Crystals that contain platinum: degree of spin polarisation near the Fermi level, formation energy and density

Given below: degree of spin polarisation near the Fermi level, formation energy and density of 6 crystals that contain platinum. All values were calculated with r2SCAN+rVV10, using the unnamed code.

\begin{tabular}{lrrrr}
\hline
crystal & structure & degree of spin polarisation (\%) & formation energy (eV/atom) & density (g/cm³) \\
\hline
Fe3Pt & Cu3Au type & 78 & -0.147 & 11.597 \\
Co3Pt & Cu3Au type & 73 & -0.100 & 12.811 \\
Mn2Fe2Ni5Pt & P4mm & 61 & -0.144 & 9.864 \\
MnCo5Pt2 & I4/mmm & 46 & -0.176 & 12.326 \\
Fe2NiPt5 & I4/mmm & 39 & -0.279 & 16.959 \\
Fe2PdPt5 & I4/mmm & 30 & -0.272 & 17.106 \\
\hline
\end{tabular}

Crystals with a higher degree of spin polarisation near the Fermi level mostly have a higher formation energy as well. Fe3Pt and Co3Pt go against this. Fe3Pt has the higher degree of spin polarisation near the Fermi level (78 % against 73 %), yet its formation energy is lower: -0.147 eV/atom against -0.100 eV/atom. Range of the degree of spin polarisation near the Fermi level: from 30 % for Fe2PdPt5 to 78 % for Fe3Pt.